Table of band gaps for crystals of space group P1 that contain chlorine

The table below lists the band gaps of 9 crystals of space group P1 that contain chlorine, as calculated with PBE+D3(BJ) in VASP. Unlike the other columns, the mean atomic mass is obtained directly from the composition.

| crystal | mean atomic mass (u) | band gap (eV) |
|---|---|---|
| H21ClO10 | 6.8 | 4.47 |
| Cl | 35.5 | 1.06 |
| H5C2Cl | 8.1 | 4.61 |
| H14C4N10Cl2O | 9.3 | 4.13 |
| H12C4Cl3 | 8.8 | 5.42 |
| WBrCl3O | 64.3 | 1.60 |
| H3CCl | 10.1 | 5.33 |
| MgH16Cl2O8 | 8.9 | 3.78 |
| H4C6NClO2 | 11.3 | 3.11 |

In general, the band gap is smaller where the mean atomic mass is higher. Compare H12C4Cl3 and H21ClO10: the mean atomic mass is higher for H12C4Cl3 (8.8 u against 6.8 u), whereas the band gap of H12C4Cl3 is larger (5.42 eV against 4.47 eV). This does not follow the tendency. H3CCl and MgH16Cl2O8 likewise depart from the tendency. The mean atomic mass of H3CCl is higher (10.1 u versus 8.9 u), but its band gap of 5.33 eV is larger than the 3.78 eV obtained for MgH16Cl2O8. For the subset of 5 crystals that contain carbon, the average band gap amounts to 4.52 eV, whereas the other crystals average 2.73 eV. The smallest band gap was calculated for Cl, 1.06 eV, whereas H12C4Cl3 reaches the largest band gap in the set, 5.42 eV.